The substitution energy and maximum gap near the Fermi level of 8 bismuth-doped crystals, calculated at the PBE+D3(BJ) level with VASP 6.6.1, are listed in the table.

| crystal | crystal structure | defect | substitution energy (eV) | max. gap near the Fermi level (eV) |
|---|---|---|---|---|
| GaSe | R3m | Bi-doped, cell of 28 atoms | 2.04 | 0.375 |
| WMoSe2S2 | P3m1 | Bi-doped, cell of 36 atoms | 2.06 | 0.418 |
| WMoTeS3 | P3m1 | Bi-doped, cell of 24 atoms | 1.17 | 0.294 |
| SnS2 | CdI2 type | Bi-doped, −2.4% biaxial strain in the (0001) plane, cell of 27 atoms | 1.54 | 0.741 |
| Hf5Se4S6 | P3m1 | Bi-doped, cell of 45 atoms | 4.70 | 0.223 |
| WMo3Te4Se4 | P3m1 | Bi-doped, cell of 36 atoms | 1.20 | 0.236 |
| TiSnF8 | Cmmm | Bi-doped, cell of 40 atoms | 7.07 | 2.031 |
| HfSeS | P3m1 | Bi-doped, cell of 45 atoms | 4.11 | 0.288 |

- The upper end of the substitution energy range is occupied by Bi-doped TiSnF8 (7.07 eV) and the lower end by Bi-doped WMoTeS3 (1.17 eV).
- A clear connection between substitution energy and maximum gap near the Fermi level cannot be established from these data.
- When the crystals are divided according to whether they contain molybdenum, mean substitution energies of 1.48 eV (for the 3 that do) and 3.89 eV (for the others) are obtained.